The band gap and formation energy of crystals that contain cadmium

For 15 crystals that contain cadmium, the table shows the band gap and formation energy. These were obtained from r2SCAN+D3(BJ) calculations in the unnamed code.

```
crystal              band gap (eV)  formation energy (eV/atom)
CdSiN2 (P-6m2)                0.00                       0.630
Ga2CdAs2 (Cmmm)               0.00                       0.129
CdSnP2 (I-42d)                0.86                      -0.168
Cd4Hg2Te3Se3 (P3m1)           0.00                      -0.472
Rb4CdAsP (R3m)                0.93                      -0.484
ZnCd3Te3Se (R3m)              1.14                      -0.565
Cd3Te2Se (P3m1)               0.73                      -0.579
Cd5Te2Se2S (R3m)              0.46                      -0.644
CdSe (P3_221)                 0.90                      -0.669
GaCdCuS3 (Cc)                 0.75                      -0.766
Zn3CdS4 (Amm2)                2.38                      -0.912
ZnCdSn2O4 (P4/nmm)            1.11                      -1.222
CdBr2 (R-3m)                  3.45                      -1.238
Na6CdI8 (Fm-3m)               2.98                      -1.530
Na6CdBr8 (Fm-3m)              3.98                      -1.823
```

- Most crystals with a higher formation energy have a smaller band gap. The rule is not strict.
- ZnCd3Te3Se does not fit the pattern when set beside GaCdCuS3. Its formation energy is higher (-0.565 eV/atom against -0.766 eV/atom). Its band gap is larger (1.14 eV against 0.75 eV).
- Compare ZnCdSn2O4 with CdBr2. Their values of formation energy are close, at -1.222 eV/atom and -1.238 eV/atom. Their values of band gap are not: 1.11 eV and 3.45 eV.